For 14 crystals that contain indium we compute the longitudinal speed of sound, elastic constant C12 and transverse speed of sound with MACE-MPA-0, using MACE 0.3.16, and collect the results in the table below.

| crystal | longitudinal speed of sound (km/s) | C12 (GPa) | transverse speed of sound (km/s) |
|---|---|---|---|
| AlInO3 (cubic perovskite) | 6.397 | 99.8 | 3.5 |
| LuInN2 (P4/mmm) | 5.840 | 65.2 | 3.5 |
| ScGaIn2O6 (P-6m2) | 6.388 | 140.6 | 3.3 |
| ZrIn3N4 (Pm-3m) | 5.687 | 119.8 | 3.0 |
| AlInS3 (R32) | 5.573 | 70.6 | 2.8 |
| In5P3N2 (R3m) | 4.730 | 51.4 | 2.4 |
| In3B2As3P2 (R3m) | 4.507 | 47.8 | 2.2 |
| Mg4InSb (R-3m) | 4.096 | 29.6 | 2.0 |
| InCu9SnSb (P4mm) | 4.111 | 87.9 | 1.9 |
| InAgPt2 (P4/mmm) | 3.784 | 116.4 | 1.8 |
| La3In (Cu3Au type) | 3.136 | 24.9 | 1.8 |
| In2CuSbSe2 (I-4m2) | 3.562 | 27.2 | 1.8 |
| In2NiCu2Au (P3m1) | 3.637 | 94.8 | 1.5 |
| AlInBi2 (P-4m2) | 2.774 | 19.6 | 1.3 |

Crystals with a higher longitudinal speed of sound mostly have a higher transverse speed of sound as well. One exception concerns In2NiCu2Au and La3In: In2NiCu2Au has the higher longitudinal speed of sound, 3.637 km/s compared with 3.136 km/s, but its transverse speed of sound, 1.5 km/s, is lower than the 1.8 km/s of La3In. Averaged over the 3 crystals that contain nitrogen, the transverse speed of sound is 3.0 km/s. For the rest of the table it is 2.2 km/s.